**Table of shear modulus, band gap and mean nearest-neighbour distance: crystals that contain antimony**

Calculations with PBEsol in VASP 6.6.1 give the shear modulus, band gap and mean nearest-neighbour distance of the 11 crystals that contain antimony collected in the table.

| crystal | shear modulus (GPa) | band gap (eV) | mean nearest-neighbour distance (Å) |
|---|---|---|---|
| Mg3SbH3 (Pm-3m) | 25.44 | 1.35 | 2.60 |
| BaMg2SbAs (C2/m) | 29.72 | 0.80 | 2.87 |
| Al4SbAs3 (Pmm2) | 36.12 | 0.73 | 2.49 |
| Na2SrCdSb2 (Pmc2_1) | 15.13 | 0.20 | 3.07 |
| AlGa2In3Sb6 (P31m) | 23.65 | 0.00 | 2.70 |
| TiNiSb (half-Heusler) | 64.10 | 0.00 | 2.54 |
| Ga3InSb4 (P-4m2) | 25.84 | 0.00 | 2.68 |
| BaSbPO2 (P4/mmm) | 53.85 | 0.00 | 2.38 |
| AlIn5Sb3As3 (P3m1) | 23.31 | 0.00 | 2.66 |
| Ga2In2SbAs3 (R3m) | 29.21 | 0.00 | 2.53 |
| GaIn2Sb2As (I-4m2) | 25.17 | 0.00 | 2.66 |

Looking down the column for shear modulus, we find the highest value for TiNiSb (64.10 GPa) and the lowest for Na2SrCdSb2 (15.13 GPa). Crystals with a larger mean nearest-neighbour distance mostly have a lower shear modulus. The tendency has exceptions. One is BaMg2SbAs, which has a larger mean nearest-neighbour distance than AlIn5Sb3As3 (2.87 Å against 2.66 Å) but a shear modulus of 29.72 GPa, higher than the 23.31 GPa of AlIn5Sb3As3. TiNiSb and Ga2In2SbAs3 have nearly the same mean nearest-neighbour distance (2.54 Å and 2.53 Å), but clearly different shear modulus (64.10 GPa and 29.21 GPa). The band gaps obtained with PBEsol are, in most cases, smaller than the measured ones.